## Crystals of space group P4_2/mnm: band gap on the k-point mesh and maximum atomic spin moment

For 9 crystals of space group P4_2/mnm, we calculated the band gap on the k-point mesh and maximum atomic spin moment. The calculations used PBE+U and were carried out in VASP. A gap below 0.1 eV counts as zero. Unlike the other columns, the mean atomic mass is not a calculated value. It is read off the formula.

<table>
<tr><th>crystal</th><th>gap on the k-point mesh (eV)</th><th>max. spin moment of an atom (μB)</th><th>mean atomic mass (u)</th></tr>
<tr><td>NaLi2VO3</td><td>1.19</td><td>1.8</td><td>19.40</td></tr>
<tr><td>Co2SO6</td><td>0.66</td><td>3.0</td><td>27.32</td></tr>
<tr><td>K2Zn2Fe4O7</td><td>1.06</td><td>3.7</td><td>36.29</td></tr>
<tr><td>Fe2TeO6</td><td>1.83</td><td>4.3</td><td>37.25</td></tr>
<tr><td>Rb2Zn2Fe4O7</td><td>1.20</td><td>3.7</td><td>42.47</td></tr>
<tr><td>LiCrAg2O3</td><td>0.37</td><td>2.9</td><td>46.10</td></tr>
<tr><td>GdNi4Si2</td><td>0.00</td><td>6.9</td><td>64.03</td></tr>
<tr><td>MnTl2F6</td><td>0.00</td><td>4.5</td><td>64.19</td></tr>
<tr><td>EuRu4P2</td><td>0.00</td><td>6.6</td><td>88.31</td></tr>
</table>

Among the crystals, 6 contain oxygen. Their mean band gap on the k-point mesh is 1.05 eV, compared with 0.00 eV for the others. There is a clear tendency here. The band gap on the k-point mesh is usually smaller when the mean atomic mass is higher. Compare Rb2Zn2Fe4O7 with Co2SO6. The mean atomic mass is 42.47 u for Rb2Zn2Fe4O7 and 27.32 u for Co2SO6. The band gap on the k-point mesh is 1.20 eV for Rb2Zn2Fe4O7 and 0.66 eV for Co2SO6. So Rb2Zn2Fe4O7 has the higher mean atomic mass but the larger band gap on the k-point mesh.